Computed formation energy, density and volume per atom for crystals that contain niobium

In VASP, with rev-vdW-DF2, the formation energy, density and volume per atom were calculated for 9 crystals that contain niobium, and the table reports the results. Unlike the other columns, the mean atomic mass comes from the formula rather than from the calculations.

| crystal | formation energy (eV/atom) | density (g/cm³) | volume per atom (Å³) | mean atomic mass (u) |
|---|---|---|---|---|
| NbTe2 (P6_3/mmc) | -0.432 | 7.2 | 26.77 | 116 |
| NbW3Se8 (P-6m2) | -0.622 | 8.4 | 20.91 | 106 |
| NbWSe2S2 (P3m1) | -0.885 | 6.9 | 19.96 | 83 |
| Nb4TeSe4S3 (Cm) | -0.939 | 5.8 | 21.81 | 76 |
| NbMo2Te4Se2 (P3m1) | -0.452 | 7.1 | 24.81 | 106 |
| NbInPb2O6 (Pmm2) | -1.968 | 7.9 | 15.19 | 72 |
| TaNbW2S8 (P-6m2) | -1.072 | 6.7 | 18.61 | 75 |
| Nb3ReS8 (P-6m2) | -1.019 | 5.3 | 18.86 | 60 |
| Nb2Sn2SeS7 (P3m1) | -0.651 | 4.8 | 21.13 | 61 |

Among these crystals, NbTe2 has the largest volume per atom, at 26.77 Å³, while NbInPb2O6 has the smallest, at 15.19 Å³. Where the volume per atom is larger, the formation energy is usually higher too. Compare Nb4TeSe4S3 and NbW3Se8. Although the volume per atom of Nb4TeSe4S3 is larger (21.81 Å³ against 20.91 Å³), its formation energy (-0.939 eV/atom) is lower than the -0.622 eV/atom of NbW3Se8. On average, the volume per atom is 24.46 Å³ for the 3 crystals that contain tellurium and 19.11 Å³ for the rest.